Below you find the minimum direct gap and effective hole mass for 6 crystals that contain tin. The numbers are calculated values. We used PBE in VASP. We did not relax the structures with the same method. That step was done with r2SCAN. Unlike the other columns, the mean atomic mass depends only on the formula.

| crystal | structure | minimum direct gap (eV) | mean atomic mass (u) | hole mass (mₑ) |
|---|---|---|---|---|
| MgCdSnO3 | Pmm2 | 0.9 | 51 | 1.363 |
| ZnCdSnO3 | Pmm2 | 0.8 | 57 | 1.026 |
| Si7SnC8 | P3m1 | 2.5 | 26 | 0.625 |
| ZnAg2SnS4 | Pmn2_1 | 0.4 | 66 | 0.290 |
| GeSnTeSe | R3m | 0.5 | 99 | 0.206 |
| Si5Sn | Imm2 | 0.6 | 43 | 0.192 |

The minimum direct gap spans a range from 0.4 eV for ZnAg2SnS4 to 2.5 eV for Si7SnC8. Crystals with a higher mean atomic mass tend to have a smaller minimum direct gap. Take MgCdSnO3 and Si5Sn. The mean atomic mass of MgCdSnO3 is higher, 51 u against 43 u. But its minimum direct gap is larger, 0.9 eV against 0.6 eV.